Listed here are 7 crystals that contain magnesium together with their net spin moment per atom and formation energy, which were obtained from PBE+U calculations in VASP 6.6.1. The mean atomic mass is not a calculated result but follows directly from the chemical formula.

```
crystal                net moment per atom (μB)  mean atomic mass (u)  formation energy (eV/atom)
Eu6Mg15Cd8C (Fm-3m)                        1.45                    73                       -0.09
MgZn7Co2O10 (P3m1)                         0.30                    38                       -1.80
MgMnFeO4 (Pmn2_1)                          0.00                    28                       -2.12
NaMg4VO7 (P6_3mc)                          0.00                    22                       -2.59
KMgFeF6 (Imma)                             0.00                    26                       -3.18
Rb3Mg2FeF9 (P6_3/mmc)                      0.27                    35                       -3.29
K2MgVF7 (Imma)                             0.18                    26                       -3.40
```

Moving to entries with a larger net spin moment per atom, one usually finds that the mean atomic mass is higher as well. This does not hold for K2MgVF7 compared with MgMnFeO4. With a larger net spin moment per atom, 0.18 μB versus 0.00 μB, K2MgVF7 nonetheless has a lower mean atomic mass, 26 u versus 28 u.